All 12 crystals that contain tantalum in the table were run with AM05 in SIESTA, and the columns give formation energy, density of states near the Fermi level, volume per atom and density.

```json
[
  {"crystal": "TiTaVN3 (Imm2)", "formation energy (eV/atom)": -1.53, "DOS within 0.2 eV of the Fermi level (states/eV per atom)": 0.557, "volume per atom (Å³)": 9.51, "density (g/cm³)": 9.367},
  {"crystal": "Ti2TaN3 (Immm)", "formation energy (eV/atom)": -1.83, "DOS within 0.2 eV of the Fermi level (states/eV per atom)": 0.403, "volume per atom (Å³)": 9.73, "density (g/cm³)": 9.067},
  {"crystal": "TaMoN2 (P-3m1)", "formation energy (eV/atom)": -1.00, "DOS within 0.2 eV of the Fermi level (states/eV per atom)": 0.379, "volume per atom (Å³)": 10.19, "density (g/cm³)": 12.425},
  {"crystal": "Ta2Nb3N5 (C2/m)", "formation energy (eV/atom)": -1.26, "DOS within 0.2 eV of the Fermi level (states/eV per atom)": 0.392, "volume per atom (Å³)": 10.54, "density (g/cm³)": 11.192},
  {"crystal": "TaC (rock salt)", "formation energy (eV/atom)": -0.71, "DOS within 0.2 eV of the Fermi level (states/eV per atom)": 0.308, "volume per atom (Å³)": 10.90, "density (g/cm³)": 14.694},
  {"crystal": "TaNb2CO2 (Cm)", "formation energy (eV/atom)": -1.29, "DOS within 0.2 eV of the Fermi level (states/eV per atom)": 0.497, "volume per atom (Å³)": 11.05, "density (g/cm³)": 10.288},
  {"crystal": "TaSiC2 (P3m1)", "formation energy (eV/atom)": 0.02, "DOS within 0.2 eV of the Fermi level (states/eV per atom)": 0.216, "volume per atom (Å³)": 12.19, "density (g/cm³)": 7.939},
  {"crystal": "TiTa3N2 (P3m1)", "formation energy (eV/atom)": -1.20, "DOS within 0.2 eV of the Fermi level (states/eV per atom)": 0.410, "volume per atom (Å³)": 12.88, "density (g/cm³)": 13.296},
  {"crystal": "Ta3NiSi4 (Pm)", "formation energy (eV/atom)": -0.44, "DOS within 0.2 eV of the Fermi level (states/eV per atom)": 0.436, "volume per atom (Å³)": 14.27, "density (g/cm³)": 10.386},
  {"crystal": "Ti2TaSi2 (P4/mbm)", "formation energy (eV/atom)": -0.85, "DOS within 0.2 eV of the Fermi level (states/eV per atom)": 0.431, "volume per atom (Å³)": 14.97, "density (g/cm³)": 7.386},
  {"crystal": "TaMo (CsCl type)", "formation energy (eV/atom)": -0.19, "DOS within 0.2 eV of the Fermi level (states/eV per atom)": 0.595, "volume per atom (Å³)": 16.35, "density (g/cm³)": 14.065},
  {"crystal": "TaBiSe4 (Cmmm)", "formation energy (eV/atom)": -0.31, "DOS within 0.2 eV of the Fermi level (states/eV per atom)": 0.231, "volume per atom (Å³)": 28.17, "density (g/cm³)": 6.934}
]
```

By and large, the volume per atom is larger for crystals whose formation energy is higher. An exception shows up with TaMoN2, whose formation energy of -1.00 eV/atom is higher than that of TaNb2CO2 (-1.29 eV/atom). Its volume per atom, 10.19 Å³, is nonetheless smaller than the 11.05 Å³ of TaNb2CO2. TaC and TiTa3N2 break the pattern as well. The formation energy of TaC is higher, at -0.71 eV/atom compared with -1.20 eV/atom, but its volume per atom (10.90 Å³) is smaller than that of TiTa3N2 (12.88 Å³).